Using SevenNet 0.13.0 with SevenNet-0, we calculated the distance to the site's neighbours and change in volume per atom of 8 point defects in crystals that contain phosphorus. The table summarises these values.

\begin{tabular}{lrrrr}
\hline
crystal & crystal structure & defect & mean distance to neighbours (Å) & change in volume (\%) \\
\hline
B6P & R-3m & Si-doped, cell of 28 atoms & 1.9733 & 1.011 \\
GaP & I-4m2 & 25\% Sn, +2.4\% biaxial strain in the (001) plane & 2.5787 & 4.486 \\
In3AsP2 & Imm2 & 20\% Si & 2.5925 & 0.192 \\
AlGa2P3 & P3m1 & Pb-doped, cell of 36 atoms & 2.6656 & 2.477 \\
In2AsP & P-4m2 & 25\% Cd & 2.6405 & 1.103 \\
AlInSbP & Pmm2 & Pb-doped, cell of 32 atoms & 2.8887 & 1.179 \\
AlBPN & P3m1 & Zn-doped, cell of 36 atoms & 2.1973 & 2.451 \\
AlGa3P4 & Pmm2 & In-doped, cell of 32 atoms & 2.5383 & 1.427 \\
\hline
\end{tabular}

Among these crystals, GaP with 25% Sn has the largest change in volume per atom, at 4.486 %, and In3AsP2 with 20% Si the smallest change in volume per atom, at 0.192 %. In this table, the change in volume per atom and the distance to the site's neighbours show no clear relation to each other. The mean change in volume per atom is 2.797 % among the 3 crystals that contain gallium and 1.187 % among the rest.